# Calculated electron affinity, ionisation energy and band gap for sheets that contain bismuth

The values of electron affinity, ionisation energy and band gap below were calculated, not measured. They cover 14 sheets that contain bismuth and were obtained with HSE06@PBE in GPAW. Structure relaxation was done separately, with PBEsol.

| crystal | electron affinity (eV) | ionisation energy (eV) | band gap (eV) |
|---|---|---|---|
| SrBiSe2F | 4.3 | 5.319 | 1.0 |
| SrBiTe2F | 4.4 | 5.325 | 0.9 |
| SrBiO2F | 3.2 | 5.330 | 2.1 |
| BiSb3Te2Se2S2 | 4.3 | 5.358 | 1.1 |
| MgBi2Se4 | 4.0 | 5.382 | 1.3 |
| HgBiSeS2 | 4.0 | 5.411 | 1.4 |
| HgBiSe2S | 4.3 | 5.601 | 1.3 |
| Bi2Te2S | 4.2 | 5.777 | 1.5 |
| BiPS3 | 4.6 | 6.011 | 1.4 |
| BiSb3Se2S4 | 4.9 | 6.137 | 1.3 |
| Bi4Se5S | 4.8 | 6.198 | 1.4 |
| GaBiS3 | 4.0 | 6.447 | 2.5 |
| BiClO | 4.2 | 8.020 | 3.8 |
| LiBiCl4 | 4.2 | 8.048 | 3.8 |

For the 7 crystals that contain selenium, the mean band gap is 1.3 eV. For the rest it is 2.3 eV. As a tendency, a larger band gap goes with a higher ionisation energy. SrBiO2F and BiSb3Se2S4 go against the tendency. The band gap is larger for SrBiO2F, at 2.1 eV against 1.3 eV. Its ionisation energy is still lower, at 5.330 eV against 6.137 eV.